Let's look at 12 crystals that contain platinum. We use the unnamed code with PBEsol to calculate their maximum zone-centre phonon frequency without LO shift, density of states near the Fermi level, minimum optical phonon frequency and mean nearest-neighbour distance, and the table sums them up.

| crystal | structure | max. phonon at Γ, no LO shift (cm⁻¹) | DOS within 0.2 eV of the Fermi level (states/eV per atom) | min. optical phonon at Γ (cm⁻¹) | mean nearest-neighbour distance (Å) |
|---|---|---|---|---|---|
| PtTe | WC type | 68.2 | 0.59 | 56.79 | 2.804 |
| ZnCuAgPt | Pmm2 | 203.4 | 0.30 | 79.98 | 2.590 |
| PtRhRu2 | I4/mmm | 223.9 | 1.20 | 164.81 | 2.675 |
| CoPt2Rh | C2/m | 232.3 | 1.42 | 109.52 | 2.658 |
| ThPt5 | P6/mmm | 239.2 | 0.76 | −27.58 | 2.744 |
| PtRhMo2 | P4mm | 270.2 | 0.64 | 79.81 | 2.680 |
| PtSe | P4_2/mmc | 284.7 | 0.14 | 90.49 | 2.426 |
| Ti2PtRh | P4/mmm | 308.3 | 1.20 | 111.96 | 2.694 |
| Al2CuPt3 | P4/mmm | 330.4 | 0.29 | 69.30 | 2.606 |
| HfPtSi2 | Pmn2_1 | 352.7 | 0.29 | 74.60 | 2.572 |
| Al3PtRu2 | P4/mmm | 356.9 | 0.48 | 89.03 | 2.562 |
| Pt5Si3Ge2 | C2/m | 387.3 | 0.36 | −59.42 | 2.435 |

Of all these crystals, PtSe shows the smallest mean nearest-neighbour distance at 2.426 Å, while PtTe reaches 2.804 Å, the largest mean nearest-neighbour distance here. Mean nearest-neighbour distance and density of states near the Fermi level tend to move together here: a larger mean nearest-neighbour distance usually comes with a higher density of states near the Fermi level. PtTe breaks this: its mean nearest-neighbour distance is 2.804 Å against 2.658 Å for CoPt2Rh, so it has the larger mean nearest-neighbour distance, yet its density of states near the Fermi level of 0.59 states/eV per atom is lower than the 1.42 states/eV per atom of CoPt2Rh. Compare PtRhRu2 and PtRhMo2. Their mean nearest-neighbour distance is nearly equal (2.675 Å and 2.680 Å), while their density of states near the Fermi level is clearly apart (1.20 states/eV per atom and 0.64 states/eV per atom).

Look at the phonon frequencies in this table. A negative number here stands for an imaginary frequency, and that tells us the structure is not stable in this form.